For 9 crystals of three elements, the density of states near the Fermi level, density and mean nearest-neighbour distance were computed with PBE in CP2K 2026.2, and the results appear in the table.

```
crystal      structure  DOS within 0.2 eV of the Fermi level (states/eV per atom)  density (g/cm³)  mean nearest-neighbour distance (Å)
LiSi2C4           Amm2                                                      0.180             2.12                               1.6896
ZrMoSe5           I4mm                                                      0.643             3.30                               2.4337
GaCuSi    half-Heusler                                                      0.270             5.44                               2.5195
Ti3Nb2N5          Immm                                                      0.449             6.57                               2.1298
Zr4WC5            R-3m                                                      0.235             8.19                               2.2940
HfCo2Si2        I4/mmm                                                      0.501             8.79                               2.3656
NiRuGe2         P4/mmm                                                      0.568             9.22                               2.5985
Zr3Hf2N5          R-3m                                                      0.334             9.71                               2.2699
NiPt3Si4            Pm                                                      0.280            10.76                               2.3914
```

There was no obvious pattern connecting the mean nearest-neighbour distance to the density in this set. The density ranged from 2.12 g/cm³ for LiSi2C4 to 10.76 g/cm³ for NiPt3Si4. As usual with PBE, the volumes were probably a little too large and the densities a little too low.